**Crystals of three elements: volume per atom, formation energy and net spin moment per atom outside the frozen 4f shells**

For 13 crystals of three elements, the table reports the volume per atom, formation energy and net spin moment per atom outside the frozen 4f shells. These are calculated values: VASP was used with PBE throughout. Unlike the other columns, the mean atomic mass was not calculated but taken from the formula of each crystal.

| crystal | structure | volume per atom (Å³) | formation energy (eV/atom) | mean atomic mass (u) | net moment per atom, without frozen 4f (μB) |
|---|---|---|---|---|---|
| SmMn12C6 | R-3m | 9.9 | -0.07 | 46.40 | 0.516 |
| Ho2Co7B3 | P6/mmm | 11.5 | -0.41 | 64.57 | 0.317 |
| NdFe4C | Pnma | 13.0 | -0.02 | 63.27 | 1.135 |
| NdMg2Ni9 | R-3m | 13.5 | -0.25 | 60.09 | 0.184 |
| PrErCo6 | R3m | 14.8 | -0.09 | 82.72 | 0.862 |
| Ho4Co7Si2 | Pbam | 15.8 | -0.33 | 86.80 | 0.000 |
| Tm3Co2Si3 | Cmcm | 17.5 | -0.77 | 88.61 | 0.001 |
| PrIn2Fe3 | P6/mmm | 18.8 | 0.05 | 89.68 | 0.990 |
| Er5Fe2Pb | I4/mcm | 24.8 | -0.18 | 144.40 | 0.001 |
| Tm4MgFe | F-43m | 24.9 | -0.04 | 125.98 | 0.000 |
| Tb2MnSb2 | Cmcm | 25.3 | -0.71 | 123.26 | 0.000 |
| Sm8Zn3Ni | P6_3mc | 26.7 | -0.22 | 121.48 | 0.000 |
| Pr8MnFe3 | P6_3mc | 27.1 | 0.29 | 112.48 | 0.000 |

Looking at the volume per atom and the mean atomic mass side by side, the two tend to rise together. Pr8MnFe3 and Er5Fe2Pb go against this tendency. The volume per atom of Pr8MnFe3 (27.1 Å³) is larger than that of Er5Fe2Pb (24.8 Å³), yet its mean atomic mass (112.48 u) is lower than the mean atomic mass of Er5Fe2Pb (144.40 u). Another case is NdMg2Ni9, whose volume per atom of 13.5 Å³ is larger than the 11.5 Å³ of Ho2Co7B3, while its mean atomic mass, 60.09 u, is lower than the 64.57 u of Ho2Co7B3. If the table is split into the 4 crystals that contain cobalt and the rest, the mean volume per atom is 14.9 Å³ for the first group and 20.4 Å³ for the second. Of all crystals in the table, Pr8MnFe3 has the largest volume per atom (27.1 Å³) and SmMn12C6 the smallest (9.9 Å³).